Computed maximum atomic spin moment and maximum gap near the Fermi level for point defects in crystals that contain silicon

For 16 point defects in crystals that contain silicon, we calculated the maximum atomic spin moment and maximum gap near the Fermi level with HSEsol, using VASP 6.6.1, and the results are collected in the table below. The calculations start from structures that had already been relaxed with PBEsol.

| crystal | crystal structure | defect | max. spin moment of an atom (μB) | max. gap near the Fermi level (eV) |
|---|---|---|---|---|
| Si5GeN8 | Pm | 10% Al | 0.24 | 4.94 |
| MgSiO3 | C2/m | 25% Al | 0.50 | 4.64 |
| LuNbSi2O8 | I-4m2 | Ga-doped, cell of 36 atoms | 0.09 | 3.94 |
| SiO2 | P3_221 | 16.7% N | 0.58 | 3.68 |
| La2Si3N4O3 | P-42_1m | 16.7% B | 0.17 | 2.85 |
| Cs2SiSe3 | C2/m | 16.7% Al | 0.15 | 2.80 |
| Si3N4 | P31c | N interstitial, cell of 29 atoms | 0.38 | 2.32 |
| Si3Ge3N8 | R3 | Ge vacancy, cell of 27 atoms | 0.58 | 2.21 |
| SiGeN2O | P2_1 | 12.5% S | 0.32 | 2.03 |
| Ge2SiN4 | R3m | Cr-doped, cell of 28 atoms | 1.96 | 2.02 |
| NbInSi2O8 | I-4m2 | Si vacancy (site 2 of 2), cell of 35 atoms | 0.73 | 1.99 |
| Si2GeN4 | Pm | 6.25% S | 0.09 | 1.89 |
| SiGe2Sn3N8 | Pm | Al-doped, cell of 28 atoms | 0.20 | 1.74 |
| SiGe5N8 | Pm | Ge vacancy (site 4 of 5), cell of 27 atoms | 0.80 | 1.56 |
| TiSiC2 | P3m1 | Ta-doped, cell of 36 atoms | 0.14 | 1.16 |
| OsSi | R3 | 12.5% Ir, +1% biaxial strain in the (111) plane | 0.22 | 0.58 |

The values of the maximum gap near the Fermi level span from 0.58 eV, found for OsSi with 12.5% Ir, to 4.94 eV, found for Si5GeN8 with 10% Al. Within this table, the maximum atomic spin moment and the maximum gap near the Fermi level show no clear relation to each other.